For 10 crystals of space group R32, we worked out the density, formation energy, degree of spin polarisation near the Fermi level and mean nearest-neighbour distance. The method was PBEsol, and the program was VASP. The table shows the values.

| crystal | density (g/cm³) | formation energy (eV/atom) | degree of spin polarisation (%) | mean nearest-neighbour distance (Å) |
|---|---|---|---|---|
| LaSc2TiO6 | 5.0 | -3.2534 | 100.0 | 2.023 |
| VAlO3 | 4.5 | -2.6927 | 100.0 | 1.915 |
| VAlS3 | 3.4 | -0.9819 | 99.3 | 2.379 |
| SrTi3O6 | 4.9 | -2.9584 | 85.4 | 1.989 |
| CaZrFe2O6 | 5.5 | -2.2299 | 66.5 | 1.965 |
| BaHfFe2O6 | 7.8 | -2.1271 | 60.7 | 2.003 |
| LaRu2SbO6 | 7.8 | -1.5799 | 54.9 | 2.080 |
| LaFe2PbO6 | 8.2 | -1.8990 | 52.2 | 2.043 |
| V2Al3As3 | 5.5 | -0.0552 | 39.5 | 2.543 |
| CaZrRu2O6 | 6.6 | -1.9777 | 39.1 | 2.033 |

The density and the degree of spin polarisation near the Fermi level tend to move in opposite directions. A crystal with a higher density usually has a lower degree of spin polarisation near the Fermi level. Compare BaHfFe2O6 with V2Al3As3. The density is higher for BaHfFe2O6 (7.8 g/cm³) than for V2Al3As3 (5.5 g/cm³). But the degree of spin polarisation near the Fermi level of BaHfFe2O6 (60.7 %) is higher than that of V2Al3As3 (39.5 %).